Crystals that contain silicon: calculated density, formation energy and volume per atom

In this example we consider 11 crystals that contain silicon. For each of them the density, formation energy and volume per atom were calculated at the PET-OMat-S level using UPET, and the results are collected in the following table.

```
crystal            density (g/cm³)  formation energy (eV/atom)  volume per atom (Å³)
Si5Ge3 (Pm)                  3.451                        0.02                 21.55
Si3Ge2C5 (P3m1)              4.313                        0.01                 11.15
NbCrSiC (R3m)                6.067                       −0.21                 12.66
V2MnSi (Heusler)             6.130                       −0.25                 12.52
NbRuSi2 (I-4m2)              7.174                       −0.28                 14.47
VCo2Si (Heusler)             7.167                       −0.43                 11.40
ZrV2IrSi4 (Pm)               7.100                       −0.45                 14.55
NiPt3Si4 (Cm)               10.799                       −0.62                 14.54
ZrZn4Si2GeN8 (P1)            5.276                       −0.67                 11.68
Nd2NiSi3 (P-6m2)             5.977                       −0.70                 19.98
LaCoSi2 (Cmcm)               5.862                       −0.73                 17.99
```

Knowing the formation energy of a crystal in this table does not allow a reliable guess at its density.